We run the unnamed code with r2SCAN on 11 germanium-doped crystals and report their calculated distance to the site's neighbours and substitution energy in the table.

```
crystal     crystal structure                      defect  mean distance to neighbours (Å)  substitution energy (eV)
PbO2                     Pa-3  Ge-doped, cell of 48 atoms                            1.942                     -1.55
BaBiO3                    R-3  Ge-doped, cell of 30 atoms                            1.943                     -1.40
Ca3TiBi2C               P-6m2  Ge-doped, cell of 28 atoms                            3.438                      0.48
GaIn3Te4                I-42m  Ge-doped, cell of 32 atoms                            2.737                      1.27
In6SbAs5                   Pm  Ge-doped, cell of 24 atoms                            2.611                      1.36
AlGa2In3N6                 Cm  Ge-doped, cell of 36 atoms                            1.908                      1.54
Sr2ZnSb2                 Ibam  Ge-doped, cell of 30 atoms                            2.535                      1.61
BiVO4                  I4_1/a  Ge-doped, cell of 24 atoms                            2.488                      1.85
CdSiP2                  I-42d  Ge-doped, cell of 40 atoms                            2.588                      2.03
ZnAlGaSe4                 I-4  Ge-doped, cell of 35 atoms                            2.542                      2.04
ZrZnN2                   P3m1  Ge-doped, cell of 36 atoms                            2.533                      4.17
```

Across the table, the substitution energy gives no clear guide to the distance to the site's neighbours. The table places Ge-doped ZrZnN2 at the top in substitution energy, with 4.17 eV, and Ge-doped PbO2 at the bottom, with -1.55 eV. Splitting the table, we find a mean substitution energy of -0.37 eV for the 3 crystals that contain oxygen and of 1.81 eV for all others.

The defects are neutral, and their energies refer to atoms exchanged with the pure elements.